For 9 point defects in crystals that contain silicon, the outward shift of the neighbours, maximum gap near the Fermi level and defect formation energy were calculated with PBE using the unnamed code. The results are tabulated below.

| crystal | crystal structure | defect | mean outward shift of neighbours (Å) | max. gap near the Fermi level (eV) | defect formation energy (eV) |
|---|---|---|---|---|---|
| Si4SnC5 | I-4m2 | C vacancy (site 3 of 3), cell of 49 atoms | −0.065 | 0.626 | 1.5 |
| SiC | wurtzite | C-on-Si antisite, cell of 48 atoms | −0.216 | 2.322 | 2.9 |
| ZnSiO3 | R-3 | Zn-on-Si antisite, cell of 40 atoms | 0.182 | 3.126 | 7.2 |
| SiGeO4 | P2_1/c | Si-on-Ge antisite, cell of 36 atoms | −0.076 | 2.731 | −2.9 |
| Si3SnO8 | Immm | Sn-on-Si antisite (4-fold site), cell of 36 atoms | 0.217 | 3.136 | 3.8 |
| SiO2 | C2 | O vacancy (site 2 of 8), cell of 23 atoms | −0.235 | 4.864 | 5.5 |
| HfPtSi | half-Heusler | Si vacancy, cell of 23 atoms | 0.074 | 0.598 | 3.4 |
| Si5GeC4 | I-4 | Ge-on-Si antisite (4-fold site), cell of 40 atoms | 0.083 | 0.916 | 1.1 |
| ZrSi2Ge2SnN8 | Pm | Zr-on-Si antisite (site 2 of 2), cell of 28 atoms | 0.228 | 1.732 | 0.1 |

The outward shift of the neighbours was largest for the Zr-on-Si antisite in ZrSi2Ge2SnN8, with 0.228 Å, and smallest for the O vacancy in SiO2, with −0.235 Å. The maximum gap near the Fermi level and the outward shift of the neighbours showed no evident connection across these crystals. Averaged over the 3 crystals that contain tin, the outward shift of the neighbours was 0.127 Å, against −0.031 Å for the rest. The defect energies assumed neutral defects and exchange of atoms with the pure elements.